### Crystals that contain barium: volume per atom and minimum direct gap

For 10 crystals that contain barium we calculated the volume per atom and minimum direct gap with SG4 in VASP, and the results are gathered in the table below. While the other values are calculated, the mean atomic mass is read off from the composition given by the formula.

```
crystal            structure  volume per atom (Å³)  minimum direct gap (eV)  mean atomic mass (u)
BaSnO3      cubic perovskite                 14.03                      1.3                    61
BaZrO3      cubic perovskite                 14.62                      3.4                    55
Ba2HfSe2S2            I4/mmm                 27.71                      0.5                    96
Ba2MgO3                P-3m1                 16.53                      2.3                    58
Ba2Al3GaO8                P3                 15.01                      4.0                    40
BaScGeF               P4/nmm                 24.49                      0.6                    68
BaSrTe2                 R-3m                 38.83                      2.0                   120
BaTiO3                  Amm2                 12.68                      2.4                    47
Ba2Cu2O3                C2/m                 20.53                      2.0                    64
Ba2GaIn3O8                P3                 18.22                      1.6                    58
```

The minimum direct gap ranges from 0.5 eV for Ba2HfSe2S2 up to 4.0 eV for Ba2Al3GaO8. On the whole, the mean atomic mass runs against the minimum direct gap: where the minimum direct gap is larger, the mean atomic mass tends to be lower.

One exception to this is BaSrTe2, which has a larger minimum direct gap than BaSnO3 (2.0 eV against 1.3 eV), yet its mean atomic mass of 120 u is higher than the 61 u of BaSnO3. The 7 crystals that contain oxygen have a mean minimum direct gap of 2.4 eV, while the others average 1.0 eV.